**Computed distance to the site's neighbours and density of states near the Fermi level of selected tin-doped crystals**

We computed the distance to the site's neighbours and density of states near the Fermi level of 18 tin-doped crystals with r2SCAN in VASP. The values are listed below.

```
crystal     crystal structure                      defect  mean distance to neighbours (Å)  DOS within 0.4 eV of the Fermi level (states/eV per atom)
LaCoO3                   R-3c  Sn-doped, cell of 40 atoms                            2.037                                                       0.17
ZrTiCN                    R3m  Sn-doped, cell of 28 atoms                            2.275                                                       0.30
Al3InNi4                Im-3m  Sn-doped, cell of 32 atoms                            2.527                                                       0.44
AlB2                   P6/mmm  Sn-doped, cell of 24 atoms                            2.531                                                       0.14
Co                        fcc  Sn-doped, cell of 27 atoms                            2.592                                                       0.77
BaCu2As2               I4/mmm  Sn-doped, cell of 25 atoms                            2.632                                                       0.40
Ti6Al16Ir7              Fm-3m  Sn-doped, cell of 29 atoms                            2.734                                                       0.38
Cr2AlC               P6_3/mmc  Sn-doped, cell of 32 atoms                            2.772                                                       0.82
KTiPBr2                 P-6m2  Sn-doped, cell of 35 atoms                            2.840                                                       0.16
YAl2              cubic Laves  Sn-doped, cell of 24 atoms                            2.881                                                       0.42
Ti2NbAl9                 C2/m  Sn-doped, cell of 36 atoms                            2.882                                                       0.31
GaAg2                   P-62m  Sn-doped, cell of 27 atoms                            2.923                                                       0.31
Ti3Sb                   Pm-3n  Sn-doped, cell of 32 atoms                            2.933                                                       1.40
Al5Ag                    C2/m  Sn-doped, cell of 36 atoms                            2.937                                                       0.34
InBi              zinc blende  Sn-doped, cell of 32 atoms                            2.961                                                       0.16
Ta2Si                  I4/mcm  Sn-doped, cell of 24 atoms                            3.051                                                       0.52
La3Al11                  Immm  Sn-doped, cell of 28 atoms                            3.162                                                       0.37
Mg                        hcp  Sn-doped, cell of 36 atoms                            3.175                                                       0.35
```

Of all entries, Sn-doped Ti3Sb shows the highest density of states near the Fermi level, at 1.40 states/eV per atom, while Sn-doped AlB2 shows the lowest density of states near the Fermi level, at 0.14 states/eV per atom. No clear trend links the density of states near the Fermi level to the distance to the site's neighbours in this table. Sn-doped Ti3Sb and Sn-doped InBi have nearly the same distance to the site's neighbours (2.933 Å and 2.961 Å), but their density of states near the Fermi level differs clearly: 1.40 states/eV per atom for Sn-doped Ti3Sb and 0.16 states/eV per atom for Sn-doped InBi.